### Computed volume per atom, density and formation energy across crystals that contain platinum

Calculations with PET-OMAD-S in UPET 0.3.1 gave the volume per atom, density and formation energy of 14 crystals that contain platinum, which are listed here. Unlike the other columns, the mean atomic mass follows directly from the formula.

| crystal | volume per atom (Å³) | density (g/cm³) | mean atomic mass (u) | formation energy (eV/atom) |
|---|---|---|---|---|
| BaPtAs (P6_3/mmc) | 25.45 | 8.858 | 135.8 | -0.9351 |
| LaY3Pt4Bi4 (Cm) | 25.17 | 11.117 | 168.5 | -1.0433 |
| Pt2Sn3 (P6_3/mmc) | 21.30 | 11.635 | 149.3 | -0.5258 |
| NaInPtPb (F-43m) | 20.49 | 10.944 | 135.0 | -0.2074 |
| In2PdPt (C2/m) | 17.77 | 12.409 | 132.8 | -0.3392 |
| Ti4PdPt3Si4 (P-43m) | 16.54 | 8.326 | 83.0 | -0.9074 |
| Pt8SiGe3 (P4/mmm) | 16.12 | 15.513 | 150.6 | -0.4855 |
| HfPd2PtGe2 (P2/m) | 15.87 | 12.757 | 121.9 | -0.5434 |
| TiPtSiGe (P2_1) | 15.67 | 9.102 | 85.9 | -0.5918 |
| Pd2Pt3 (C2/m) | 14.77 | 17.943 | 159.6 | -0.0409 |
| V3Pt4 (I4/mmm) | 14.29 | 15.494 | 133.3 | -0.4299 |
| Cu3Ag2Pt (Cm) | 13.86 | 12.014 | 100.2 | 0.0428 |
| CuPt (Pmmn) | 13.35 | 16.079 | 129.3 | -0.0911 |
| PtN2 (Pa-3) | 9.20 | 13.428 | 74.4 | 0.1950 |

The formation energy is mostly lower where the volume per atom is larger, though not in every case. NaInPtPb and TiPtSiGe run against this tendency: NaInPtPb has the larger volume per atom (20.49 Å³ against 15.67 Å³), yet its formation energy is higher (-0.2074 eV/atom against -0.5918 eV/atom). Of the crystals listed, BaPtAs has the largest volume per atom (25.45 Å³) and PtN2 the smallest volume per atom (9.20 Å³).